**Calculated distance to the site's neighbours, substitution energy and change in volume per atom of nitrogen-doped crystals that contain carbon**

The table lists the distance to the site's neighbours, substitution energy and change in volume per atom of 8 nitrogen-doped crystals that contain carbon. All values were calculated with PET-OMat-S in UPET 0.3.1.

| crystal | crystal structure | defect | mean distance to neighbours (Å) | substitution energy (eV) | change in volume (%) |
|---|---|---|---|---|---|
| HfNbC2 | P-6m2 | N-doped, cell of 36 atoms | 2.3746 | -1.665 | -0.3 |
| Zr5Sn2C3 | R-3m | N-doped, cell of 30 atoms | 2.3290 | -1.629 | -0.5 |
| Ta2NbC3 | I4/mmm | N-doped, cell of 30 atoms | 2.2917 | -0.905 | -0.1 |
| WC | WC type | N-doped, cell of 36 atoms | 2.2138 | -0.879 | -0.1 |
| Ti2GaC | P6_3/mmc | N-doped, cell of 32 atoms | 2.1037 | -1.885 | -0.6 |
| Si3GeC2 | Cmc2_1 | N-doped, cell of 24 atoms | 1.9395 | 0.087 | 0.2 |
| TaSi5C6 | P3m1 | N-doped, cell of 48 atoms | 1.9350 | -1.153 | -0.6 |
| SiC | zinc blende | N-doped, cell of 32 atoms | 1.9122 | -1.260 | -0.9 |

Most crystals with a higher substitution energy also have a larger change in volume per atom. The rule is not strict. N-doped TaSi5C6 does not fit the pattern when set beside N-doped HfNbC2. Its substitution energy is higher (-1.153 eV against -1.665 eV). Its change in volume per atom is smaller (-0.6 % against -0.3 %). Of all crystals in the table, N-doped Si3GeC2 has the largest change in volume per atom, at 0.2 %. The smallest change in volume per atom belongs to N-doped SiC, at -0.9 %. Only neutral defects are considered. Atoms removed or added are exchanged with the pure elements.